### Minimum direct gap and formation energy across crystals of space group C2/c

For 16 crystals of space group C2/c we calculated the minimum direct gap and formation energy with PBE in VASP, and the table collects those values.

```
crystal    minimum direct gap (eV)  formation energy (eV/atom)
ZrSi2O6                       5.01                     -2.9982
NaAlSi2O6                     5.24                     -2.7534
Na2TaNbO6                     3.92                     -2.5616
Si2GeO6                       3.47                     -2.3253
K2SiO3                        2.72                     -2.1204
Li2PbO2                       2.52                     -1.4642
SnO2                          1.00                     -1.3829
NaBiO2                        1.18                     -1.3810
Ag3PO4                        0.92                     -1.0966
KFeS2                         0.79                     -0.8477
GaAuO3                        1.59                     -0.8370
Li5TiP3                       0.84                     -0.7829
PdP2                          0.73                     -0.4568
Zn2As3I                       1.18                     -0.2475
Si5Ge3                        0.74                      0.0147
NaLiC2                        3.51                      0.0690
```

- The minimum direct gap spans from 0.73 eV for PdP2 up to 5.24 eV for NaAlSi2O6.
- A crystal with a larger minimum direct gap here usually has a lower formation energy, though it isn't a strict rule.
- If you compare NaLiC2 with SnO2, it goes against the trend. NaLiC2 has the larger minimum direct gap (3.51 eV against 1.00 eV), and still its formation energy (0.0690 eV/atom) is higher than that of SnO2 (-1.3829 eV/atom).
- Going by the trend, Zn2As3I has the larger minimum direct gap, 1.18 eV against 0.79 eV for KFeS2, so one would expect the usual ordering in formation energy. It does not hold here either, since -0.2475 eV/atom for Zn2As3I is higher than -0.8477 eV/atom for KFeS2.
- Compare Si2GeO6 and NaLiC2. Their minimum direct gap is nearly the same, 3.47 eV and 3.51 eV, but their formation energy differs clearly, -2.3253 eV/atom against 0.0690 eV/atom.
- Averaged over the 5 crystals that contain silicon, the minimum direct gap is 3.44 eV, while the others come to 1.65 eV.